**Computed volume per atom and estimated Vickers hardness for a set of crystals of three elements**

For 7 crystals of three elements, the table gives the volume per atom and estimated Vickers hardness as calculated with PBEsol+D3(BJ). The calculations were run in GPAW.

\begin{tabular}{lrrr}
\hline
crystal & structure & volume per atom (Å³) & estimated Vickers hardness (GPa) \\
\hline
B2AsP & P-4m2 & 12.285 & 22.4 \\
GaAl3N4 & P-43m & 10.699 & 16.9 \\
B2SbAs & P-4m2 & 15.220 & 16.1 \\
GaBP2 & P3m1 & 15.479 & 11.9 \\
GaBP2 & R3m & 15.551 & 11.8 \\
Al3AsP2 & P3m1 & 20.797 & 6.5 \\
Al2AsP & Pmn2\_1 & 21.164 & 6.4 \\
\hline
\end{tabular}

The estimated Vickers hardness mostly runs against the volume per atom, so that a larger volume per atom tends to come with a lower estimated Vickers hardness. GaAl3N4 and B2AsP are one counterexample. The volume per atom of B2AsP (12.285 Å³) is larger than that of GaAl3N4 (10.699 Å³), but the estimated Vickers hardness of B2AsP (22.4 GPa) is higher than that of GaAl3N4 (16.9 GPa). Taken together, the 4 crystals in the table that contain boron have a mean estimated Vickers hardness of 15.6 GPa. For the other crystals, the mean is 9.9 GPa.